**Computed mean nearest-neighbour distance, band gap and electron affinity of films that contain nitrogen**

What you see in the table are the mean nearest-neighbour distance, band gap and electron affinity of 9 films that contain nitrogen, calculated with PBE using VASP.

| crystal | crystal structure | film | mean nearest-neighbour distance (Å) | band gap (eV) | electron affinity (eV) |
|---|---|---|---|---|---|
| GaAlN2(10-10) | R-3m | 4.3 Å | 1.84 | 0.1 | 3.749 |
| InN(10-10) | wurtzite | 15.5 Å | 2.14 | 0.2 | 4.977 |
| MgAl2N2(11-20) | R-3m | 4.5 Å | 1.89 | 0.3 | 3.537 |
| Nb3N5(001) | Cmcm | 5.2 Å | 1.94 | 0.5 | 4.886 |
| Sc5InN6(100) | C2/m | 6.8 Å | 2.23 | 0.8 | 2.926 |
| Ga2PN(11-20) | R3m | 7.1 Å | 2.03 | 1.0 | 4.354 |
| ScAl2Ga3N6(100) | – | 10 Å, Sc at the surface | 1.91 | 2.1 | 2.288 |
| GaAl3N4(010) | Cm | 6.3 Å | 1.84 | 2.5 | 3.372 |
| BN(11-20) | wurtzite | 6.4 Å | 1.50 | 3.6 | 2.871 |

In general, a larger electron affinity comes with a smaller band gap in this table, with some exceptions. Nb3N5(001) and GaAlN2(10-10) go against the trend. Nb3N5(001) has the larger electron affinity of the two (4.886 eV versus 3.749 eV), but its band gap of 0.5 eV is larger than the 0.1 eV we get for GaAlN2(10-10). If you scan the electron affinity column, the top value belongs to InN(10-10) with 4.977 eV and the bottom value to ScAl2Ga3N6(100) with 2.288 eV. Sc5InN6(100) (2.926 eV) and BN(11-20) (2.871 eV) are close in electron affinity. In band gap they are clearly apart, at 0.8 eV and 3.6 eV.